We calculated the maximum atomic spin moment and maximum gap near the Fermi level of 10 point defects in crystals that contain aluminium with HSE06@PBE, using GPAW 26.7.0, and collect the results in the table below. The structures entering the calculations were taken from an earlier relaxation with r2SCAN.

```
crystal    crystal structure                                               defect  max. spin moment of an atom (μB)  max. gap near the Fermi level (eV)
Al5AsP4                  I-4                  Al-on-As antisite, cell of 40 atoms                             0.197                                0.66
Al3BAs2P2               P3m1  As vacancy (next to 1 Al and 3 B), cell of 31 atoms                             0.179                                0.85
Al2CdSe4                 I-4           Al vacancy (site 1 of 2), cell of 34 atoms                             0.202                                1.29
AlBN2                 Pmc2_1   N vacancy (next to 2 Al and 2 B), cell of 63 atoms                             0.049                                1.98
NaAlI4                  Pnma                           Mg-doped, cell of 24 atoms                             0.188                                2.62
Al4CdO7                 C2/c                                             12.5% Hg                             0.178                                2.88
AlN                 wurtzite                                              5.56% C                             0.177                                3.51
Al2SiO5                 Pnma           Al vacancy (4-fold site), cell of 31 atoms                             0.482                                4.25
AlF3               ReO3 type                          F vacancy, cell of 31 atoms                             0.096                                6.19
K2NaAlF6               Fm-3m                           Zn-doped, cell of 40 atoms                             0.448                                6.35
```

The largest maximum gap near the Fermi level in the table belongs to Zn-doped K2NaAlF6 (6.35 eV) and the smallest maximum gap near the Fermi level to the Al-on-As antisite in Al5AsP4 (0.66 eV). We find no evident connection between the maximum atomic spin moment and the maximum gap near the Fermi level for this set of crystals. The As vacancy in Al3BAs2P2 and AlN with 5.56% C have nearly the same maximum atomic spin moment (0.179 μB and 0.177 μB) but clearly different values of the maximum gap near the Fermi level (0.85 eV and 3.51 eV).